Crystals that contain oxygen: Young's modulus and formation energy

The table below lists the Young's modulus and formation energy of 9 crystals that contain oxygen, as calculated with r2SCAN in the unnamed code.

```
crystal                    Young's modulus (GPa)  formation energy (eV/atom)
Ba2SrHf3O9 (P4/mmm)                        267.0                       -3.64
Ba3CaTi4O12 (Im-3m)                        278.6                       -3.39
ScGaO3 (P6_3cm)                            239.4                       -2.98
Ba2TiPbO6 (P4/mmm)                         228.2                       -2.63
AlBiO3 (cubic perovskite)                  323.6                       -2.19
MgZn2CdO4 (Amm2)                            79.3                       -1.77
ZnGe2O5 (Cmcm)                             192.4                       -1.68
AgSbO3 (Fd-3m)                             191.5                       -1.15
Zn2SeO (P-4m2)                              91.6                       -1.11
```

A higher formation energy tends to go with a lower Young's modulus in this table. This does not hold for AlBiO3 and Ba2SrHf3O9. The formation energy of AlBiO3 is higher (-2.19 eV/atom against -3.64 eV/atom), but its Young's modulus is higher (323.6 GPa against 267.0 GPa).

The tendency is also not followed by AgSbO3 and MgZn2CdO4. For AgSbO3, the formation energy (-1.15 eV/atom) is higher than for MgZn2CdO4 (-1.77 eV/atom), but the Young's modulus (191.5 GPa) is higher than for MgZn2CdO4 (79.3 GPa). Averaged over the 3 crystals that contain zinc, the Young's modulus is 121.1 GPa, and averaged over the others, 254.7 GPa. AlBiO3 is found to have the highest Young's modulus in the table (323.6 GPa), while MgZn2CdO4 has the lowest (79.3 GPa).